This table holds calculated values for 19 crystals of four elements. It gives their minimum direct gaps. PBEsol0 in VASP was used. The crystal structures were relaxed beforehand with a different method, PBE. The mean atomic mass is not a calculated result. It follows from the formula.

| crystal | structure | mean atomic mass (u) | minimum direct gap (eV) |
|---|---|---|---|
| LaCuPCl | R3m | 67.22 | 3.650 |
| SrTi2PbO6 | I4mm | 48.65 | 4.290 |
| Sr2TiSnO6 | I4/m | 43.78 | 5.191 |
| ZnHgSeS | R3m | 94.25 | 1.181 |
| Sr2CaTi2O7 | I4mm | 35.25 | 4.329 |
| CdSiSbN | P3m1 | 69.07 | 0.848 |
| BaSrHf2O6 | P4/mmm | 67.79 | 5.855 |
| Ba2TiSnO6 | P4mm | 53.72 | 4.938 |
| Sn4PbTe4S | R3m | 122.45 | 0.872 |
| ZnPbSeS | R3m | 95.90 | 2.760 |
| VGaSi2O8 | I-4m2 | 25.40 | 3.479 |
| CaAl2Si2O8 | P-3c1 | 21.40 | 7.129 |
| YMg2VO6 | Cc | 28.45 | 4.351 |
| PbSbPO6 | P312 | 50.66 | 4.842 |
| In8Te6SeS | Cmm2 | 112.20 | 1.079 |
| PbBiSbO6 | P312 | 70.44 | 3.023 |
| Ba2TiSnO6 | Amm2 | 53.72 | 4.456 |
| Mg2VAlO6 | Cc | 22.25 | 5.331 |
| MgPbSeS | R3m | 85.63 | 3.402 |

The minimum direct gap ranges from 0.848 eV for CdSiSbN to 7.129 eV for CaAl2Si2O8. Crystals with a higher mean atomic mass mostly have a smaller minimum direct gap. The tendency does not hold for BaSrHf2O6 and VGaSi2O8. The mean atomic mass of BaSrHf2O6 is higher (67.79 u, against 25.40 u for VGaSi2O8). Its minimum direct gap is larger (5.855 eV, against 3.479 eV). The mean minimum direct gap is 4.768 eV for the crystals that contain oxygen. There are 12 of them. The mean for all other crystals is 1.970 eV. Compare CdSiSbN (mean atomic mass 69.07 u) with BaSrHf2O6 (mean atomic mass 67.79 u). The mean atomic mass is nearly the same. The minimum direct gap is not: 0.848 eV against 5.855 eV.